### Crystals of four elements: mean nearest-neighbour distance and density of states near the Fermi level

The table lists the mean nearest-neighbour distance and density of states near the Fermi level of 14 crystals of four elements, all calculated with PBE in VASP 6.6.1.

| crystal | mean nearest-neighbour distance (Å) | DOS within 0.2 eV of the Fermi level (states/eV per atom) |
|---|---|---|
| Ta2VCN2 (Amm2) | 2.017 | 0.212 |
| AlCdNi6C2 (P4/mmm) | 2.054 | 0.551 |
| NbRuCN (P3m1) | 2.089 | 0.644 |
| Sr2TiCrO6 (P4/mmm) | 2.097 | 0.322 |
| GaInAsN (Pmm2) | 2.206 | 0.242 |
| V3Co2NiSi3 (P3m1) | 2.336 | 0.535 |
| CoPdPt2Si4 (Pm) | 2.375 | 0.283 |
| TiTaMoP3 (P3m1) | 2.488 | 0.408 |
| Ti2Co2SiGe (P-6m2) | 2.490 | 1.313 |
| Cu2Ru2SbAs (P4mm) | 2.508 | 0.394 |
| Al4NiAgRu2 (R-3m) | 2.532 | 0.519 |
| CdAgIrSn (P2_1) | 2.719 | 0.249 |
| SrZrGa2Pb2 (Amm2) | 2.957 | 0.526 |
| La2GaNiSb4 (P-4m2) | 2.982 | 0.402 |

Ti2Co2SiGe has the highest density of states near the Fermi level in the table, 1.313 states/eV per atom, and Ta2VCN2 has the lowest density of states near the Fermi level, 0.212 states/eV per atom. Here the mean nearest-neighbour distance gives no clear guide to the density of states near the Fermi level. Ti2Co2SiGe and Cu2Ru2SbAs have nearly the same mean nearest-neighbour distance, 2.490 Å and 2.508 Å, yet their density of states near the Fermi level differs clearly: 1.313 states/eV per atom against 0.394 states/eV per atom.